**Screening of crystals of two elements: band gap and cohesive energy**

For each of 7 crystals of two elements, the band gap and cohesive energy given in the table were obtained from PBE0 calculations carried out with the unnamed plane-wave code.

```
crystal     structure  band gap (eV)  cohesive energy (eV/atom)
HgF2         fluorite           3.63                       2.09
Na2Te    antifluorite           3.48                       2.49
Li2Te    antifluorite           3.84                       2.94
Li2S     antifluorite           5.03                       3.45
Li2O     antifluorite           7.39                       3.83
SiF4            I-43m          11.07                       4.85
SrF2         fluorite           9.76                       5.13
```

In the majority of cases, the crystals of higher cohesive energy are also those of larger band gap. One departure from the trend concerns Na2Te and HgF2. With 2.49 eV/atom against 2.09 eV/atom, Na2Te has the higher cohesive energy, but its band gap (3.48 eV) is smaller than that of HgF2 (3.63 eV).